## Calculated effective electron masses of crystals that contain aluminium

Calculated values of the effective electron masses are given below for 9 crystals that contain aluminium. They were obtained with PBEsol, using Quantum ESPRESSO. The mean atomic mass given in the table is not a result of the calculations but follows directly from the formula.

```
crystal     structure  mean atomic mass (u)  electron mass (mₑ)
AlGa2InS6          Cm                  47.4                0.16
Al2Ga2InN5        R3m                  37.8                0.18
YAl2GaN4         P2/m                  33.6                0.27
La2AlGaO6         R-3                  47.1                1.33
AlGaO3           Pnma                  28.9                0.28
Al2GaN3          Immm                  27.6                0.38
Al2Ga3As5       I-4m2                  63.8                0.06
Sc3Al2InN6       P3m1                  32.3                0.34
Al3In2As5         R3m                  68.5                0.05
```

The effective electron mass and the mean atomic mass are broadly related in the opposite sense, a larger effective electron mass usually going with a lower mean atomic mass. An exception is provided by La2AlGaO6 and AlGaO3. The effective electron mass is larger for La2AlGaO6, at 1.33 mₑ compared with 0.28 mₑ, yet the mean atomic mass of La2AlGaO6 is higher, at 47.1 u compared with 28.9 u. The values of the effective electron mass extend from 0.05 mₑ, obtained for Al3In2As5, up to 1.33 mₑ, obtained for La2AlGaO6.